### Volume per atom, formation energy, density and Fermi velocity for a set of crystals of space group Pmmm

We report calculated volume per atom, formation energy, density and Fermi velocity for 16 crystals of space group Pmmm. Calculations used LDA in Quantum ESPRESSO 7.5.

| crystal | volume per atom (Å³) | formation energy (eV/atom) | density (g/cm³) | mean Fermi velocity (×10⁵ m/s) |
|---|---|---|---|---|
| TiVSi2 | 12.976 | −0.4919 | 5.0 | 3.920 |
| ZrVSi2 | 14.676 | −0.3969 | 5.6 | 3.743 |
| ZrNbSi2 | 16.145 | −0.4882 | 6.2 | 5.154 |
| VMoSi2 | 13.074 | −0.2533 | 6.4 | 4.929 |
| TiTaAl2 | 15.586 | −0.3373 | 7.5 | 4.251 |
| ZrHfSi2 | 16.802 | −0.5871 | 8.1 | 4.425 |
| HfVSi2 | 14.304 | −0.3848 | 8.3 | 3.946 |
| TaVSi2 | 13.710 | −0.3012 | 8.7 | 5.332 |
| ZrWSi2 | 15.426 | −0.2101 | 8.9 | 5.442 |
| TaNbSi2 | 15.106 | −0.3344 | 9.1 | 7.383 |
| VWSi2 | 13.120 | −0.1452 | 9.2 | 5.241 |
| MnCoNi2 | 10.127 | 0.0574 | 9.5 | 1.824 |
| TiTaGe2 | 15.421 | −0.2745 | 10.1 | 4.030 |
| TiTaCu2 | 13.608 | 0.0064 | 10.9 | 4.196 |
| HfTaSi2 | 15.821 | −0.3962 | 10.9 | 5.962 |
| Fe2NiPt | 11.759 | −0.0957 | 12.9 | 3.745 |

The data show a general trend of formation energy rising with density. For HfTaSi2 and VMoSi2 the trend does not hold: HfTaSi2 has the higher density (10.9 g/cm³, 6.4 g/cm³ for VMoSi2), and its formation energy of −0.3962 eV/atom is lower than the −0.2533 eV/atom of VMoSi2. Averaged over the 11 crystals that contain silicon, the formation energy is −0.3627 eV/atom. The other crystals average −0.1287 eV/atom. The formation energy increases steadily in the series TiVSi2 −0.4919 eV/atom, ZrVSi2 −0.3969 eV/atom, HfVSi2 −0.3848 eV/atom. The formation energy ranges from −0.5871 eV/atom for ZrHfSi2 to 0.0574 eV/atom for MnCoNi2.